### Crystals of space group R-3m and their density and mean nearest-neighbour distance

The following table collects calculated values of the density and mean nearest-neighbour distance for 12 crystals of space group R-3m. Each value was obtained with mBEEF, as implemented in VASP 6.6.1.

| crystal | density (g/cm³) | mean nearest-neighbour distance (Å) |
|---|---|---|
| KN3 | 1.646 | 1.600 |
| Al4C3 | 3.020 | 1.953 |
| GaAgO2 | 7.154 | 2.029 |
| NiO | 6.822 | 2.087 |
| ScAgO2 | 5.429 | 2.087 |
| InAgO2 | 7.045 | 2.111 |
| YAgO2 | 5.697 | 2.114 |
| Ta2C | 15.239 | 2.157 |
| Ta2Al3Co | 9.746 | 2.555 |
| Ta2Al3Ni | 9.676 | 2.561 |
| Ta2Al3Cu | 9.614 | 2.585 |
| Bi | 9.986 | 3.075 |

A higher density usually goes together with a larger mean nearest-neighbour distance in this table. The tendency does not hold for GaAgO2 and YAgO2: GaAgO2 has the higher density, 7.154 g/cm³ against 5.697 g/cm³, but a smaller mean nearest-neighbour distance, 2.029 Å against 2.114 Å. The density ranges from 1.646 g/cm³ for KN3 to 15.239 g/cm³ for Ta2C.